# Crystals that contain sulfur: calculated minimum direct gap, volume per atom and density

For 8 crystals that contain sulfur, the table lists the minimum direct gap, volume per atom and density as computed with PBEsol+D3(BJ). I ran all calculations in SIESTA 5.4.2.

| crystal | minimum direct gap (eV) | volume per atom (Å³) | density (g/cm³) |
|---|---|---|---|
| CdHg2S3 (Cm) | 0.167 | 24.2 | 7.0 |
| Cd8SeS7 (P3m1) | 0.884 | 24.8 | 5.0 |
| Ag4SO (P-43m) | 0.902 | 20.3 | 6.5 |
| Zn3Pb3Te5S (P3m1) | 1.215 | 33.7 | 6.1 |
| Au4SO (P-43m) | 1.298 | 19.6 | 11.8 |
| Zn2SeS (P3m1) | 1.597 | 20.7 | 4.9 |
| SiS2 (I-42d) | 2.387 | 20.1 | 2.5 |
| Li4SO (P-43m) | 2.977 | 16.7 | 1.3 |

At the upper end of the volume per atom values lies Zn3Pb3Te5S with 33.7 Å³. At the lower end lies Li4SO with 16.7 Å³. Crystals with a larger minimum direct gap tend to have a smaller volume per atom. Compare Zn3Pb3Te5S and CdHg2S3. The minimum direct gap of Zn3Pb3Te5S is larger (1.215 eV against 0.167 eV), but its volume per atom is larger (33.7 Å³ against 24.2 Å³), contrary to the tendency. Among the crystals, 3 contain oxygen. Their mean volume per atom is 18.9 Å³, compared with 24.7 Å³ for the others.